This memo collects calculated maximum zone-centre phonon frequency without LO shift and band gap for 6 crystals that contain mercury. The calculations were run with r2SCAN in VASP.

| crystal | max. phonon at Γ, no LO shift (cm⁻¹) | band gap (eV) |
|---|---|---|
| Hg3TeS2 (I-4m2) | 244.67 | 0.00 |
| HgS (P3_221) | 344.46 | 1.87 |
| Cd2HgSeS2 (P3m1) | 282.28 | 0.39 |
| MgBeHg2Te4 (P3m1) | 450.71 | 0.57 |
| CdHgS2 (R3m) | 291.00 | 0.50 |
| LaHg2 (P6/mmm) | 117.52 | 0.00 |

The band gap and the maximum zone-centre phonon frequency without LO shift mostly move in the same direction. A crystal with a larger band gap usually also has a higher maximum zone-centre phonon frequency without LO shift. One exception: HgS has a larger band gap than MgBeHg2Te4 (1.87 eV against 0.57 eV), while the maximum zone-centre phonon frequency without LO shift of HgS is lower (344.46 cm⁻¹ against 450.71 cm⁻¹).